## Calculated band gaps of crystals that contain indium

Calculations with PBEsol, run in VASP, supplied the band gaps of the 10 crystals that contain indium collected in the table below. The mean atomic mass does not come from the calculations at all but simply from the composition in the formula.

| crystal | mean atomic mass (u) | band gap (eV) |
|---|---|---|
| InAsF4 (Cmmm) | 44.29 | 0.8 |
| ScIn3O6 (R32) | 48.54 | 2.1 |
| Y2ScInN4 (I-4m2) | 49.20 | 0.7 |
| AlIn4N5 (R-3m) | 55.63 | 0.6 |
| Al2In2As3P (Pm) | 67.42 | 0.9 |
| YScIn4As5N (P3m1) | 81.81 | 0.0 |
| Ga5In2Sb5As2 (Cm) | 95.49 | 0.0 |
| In2Ni3Pd3Sb2 (Pmm2) | 96.85 | 0.0 |
| GaInBi2Se6 (P-6m2) | 107.63 | 0.0 |
| In2Cd3Pt3 (Pmm2) | 144.01 | 0.0 |

As a rule, crystals with a higher mean atomic mass here have a smaller band gap, though the pattern is not without exceptions. Not every crystal follows suit. Although Al2In2As3P exceeds Y2ScInN4 in mean atomic mass, with 67.42 u against 49.20 u, its band gap of 0.9 eV is larger than that of Y2ScInN4, which is 0.7 eV. Taken as a group, the 3 crystals that contain scandium reach an average band gap of 0.9 eV, whereas the rest average 0.3 eV. Close as ScIn3O6 and Y2ScInN4 are in mean atomic mass (48.54 u and 49.20 u), they stand well apart in band gap: 2.1 eV for ScIn3O6, 0.7 eV for Y2ScInN4.

It is common for PBEsol to give band gaps that are smaller than measured values.